The transverse speed of sound, minimum optical phonon frequency and maximum zone-centre phonon frequency without LO shift of crystals that contain magnesium

Set out below are the transverse speed of sound, minimum optical phonon frequency and maximum zone-centre phonon frequency without LO shift of 13 crystals that contain magnesium. Every value was calculated with VASP 6.6.1, using LDA.

| crystal | transverse speed of sound (km/s) | min. optical phonon at Γ (cm⁻¹) | max. phonon at Γ, no LO shift (cm⁻¹) |
|---|---|---|---|
| MgSiO3 (C2/m) | 5.17 | 156 | 1042.2 |
| Mg2ZnO3 (P-3m1) | 4.67 | 148 | 634.2 |
| Mg4ZnO5 (Immm) | 5.25 | 146 | 627.8 |
| Mg4HgO5 (Immm) | 3.58 | −84 | 612.9 |
| MgBe2P2 (P-3m1) | 4.99 | 162 | 531.3 |
| MgBe2As2 (P-3m1) | 3.47 | 98 | 486.8 |
| MgS (wurtzite) | 2.92 | 84 | 349.3 |
| Mg3ZnSe4 (P3m1) | 2.14 | 36 | 332.1 |
| Mg4TeSe2S (Amm2) | 2.15 | 45 | 324.7 |
| Mg2Ni (I4/mcm) | 3.04 | −55 | 300.9 |
| MgHgSe2 (P-4m2) | 1.58 | 36 | 288.6 |
| MgZnTe2 (R3m) | 1.88 | 40 | 272.9 |
| MgTe (wurtzite) | 1.73 | 36 | 268.1 |

In most cases, the crystal with the higher transverse speed of sound of a given pair is also the one with the higher maximum zone-centre phonon frequency without LO shift. Compare Mg2Ni with Mg3ZnSe4: the transverse speed of sound is higher for Mg2Ni (3.04 km/s, against 2.14 km/s), whereas the maximum zone-centre phonon frequency without LO shift is lower (300.9 cm⁻¹, against 332.1 cm⁻¹).

The transverse speed of sound ranges from 1.58 km/s for MgHgSe2 to 5.25 km/s for Mg4ZnO5. Although the transverse speed of sound of MgSiO3, 5.17 km/s, is close to that of Mg4ZnO5, 5.25 km/s, their maximum zone-centre phonon frequencies without LO shift differ markedly, at 1042.2 cm⁻¹ and 627.8 cm⁻¹. Those crystals that contain oxygen, 4 in number, average 4.67 km/s in transverse speed of sound, whereas the rest average 2.66 km/s. A negative figure among the phonon frequencies tabulated here should be understood as an imaginary frequency, from which it follows that the structure is not stable in this form.